**Results for nitrogen-doped crystals: maximum gap near the Fermi level and change in volume per atom**

Listed below are 9 nitrogen-doped crystals together with their maximum gap near the Fermi level and change in volume per atom. Each value is the result of a PBE calculation performed in VASP 6.6.1.

```
crystal    crystal structure                     defect  max. gap near the Fermi level (eV)  change in volume (%)
SiC                   P6_3mc  N-doped, cell of 32 atoms                               1.743                 −0.51
TiV2MoO10               P4mm  N-doped, cell of 28 atoms                               0.385                 −1.29
SnS2                   Fd-3m  N-doped, cell of 24 atoms                               0.542                 −1.79
TaNbO5                Pmn2_1  N-doped, cell of 28 atoms                               0.899                  0.42
AlGaO3                    Cm  N-doped, cell of 30 atoms                               1.458                  0.77
Al2O3                    R-3  N-doped, cell of 40 atoms                               3.913                  0.65
HfSi5C6                   Pm  N-doped, cell of 24 atoms                               0.992                 −0.82
Li2TaNbO6                 R3  N-doped, cell of 40 atoms                               2.727                  0.43
Ag4SO                  P-43m  N-doped, cell of 24 atoms                               0.673                 −0.83
```

The largest maximum gap near the Fermi level in the table belongs to N-doped Al2O3 (3.913 eV), the smallest to N-doped TiV2MoO10 (0.385 eV). Crystals with a larger maximum gap near the Fermi level tend to have a larger change in volume per atom as well, although the relation is not strict. Not every pair follows the trend, however. N-doped Li2TaNbO6 has a larger maximum gap near the Fermi level than N-doped AlGaO3, with 2.727 eV compared with 1.458 eV, but its change in volume per atom of 0.43 % is smaller than the 0.77 % of N-doped AlGaO3.